# Calculated density, density of states near the Fermi level and mean nearest-neighbour distance for crystals that contain titanium

The table below gives the density, density of states near the Fermi level and mean nearest-neighbour distance of 13 crystals that contain titanium, as calculated with r2SCAN in VASP.

```
crystal           density (g/cm³)  DOS within 0.2 eV of the Fermi level (states/eV per atom)  mean nearest-neighbour distance (Å)
LiTi (P4/nmm)                 2.4                                                      0.805                               2.7906
TiAl3 (P4/mmm)                3.3                                                      0.732                               2.7796
HfTiBr6 (Fm-3m)               4.1                                                      0.649                               2.6006
Ti2TaAl6 (C222)               4.9                                                      0.992                               2.7073
Ti3MoSi4 (Pmm2)               5.0                                                      0.448                               2.6150
SrTiZnNi2 (Amm2)              5.8                                                      0.764                               2.4861
Ti2Nb (Cmcm)                  5.9                                                      1.214                               2.7604
ZrTiSe4 (R-3m)                6.0                                                      0.453                               2.6274
TiTaNbSi6 (P2)                6.3                                                      0.239                               2.5599
TiAlCoCu (P4mm)               6.4                                                      0.642                               2.4989
TiMo (CsCl type)              7.6                                                      1.715                               2.7344
Hf2TiNbN4 (R3m)              10.5                                                      0.366                               2.1938
Hf4TiN5 (I4/mmm)             12.4                                                      0.336                               2.2024
```

Of all crystals listed, Hf4TiN5 has the highest density, at 12.4 g/cm³, and LiTi the lowest, at 2.4 g/cm³. Where the mean nearest-neighbour distance is larger, the density is mostly lower. This does not hold for TiMo and SrTiZnNi2. The mean nearest-neighbour distance of TiMo is larger (2.7344 Å against 2.4861 Å), but its density is higher, at 7.6 g/cm³ against 5.8 g/cm³. Averaged over the 3 crystals that contain hafnium, the density comes to 9.0 g/cm³. The other crystals give a mean of 5.4 g/cm³.

It cannot be concluded from these calculations that all of the crystals can be made. Some of them have so far existed only on paper.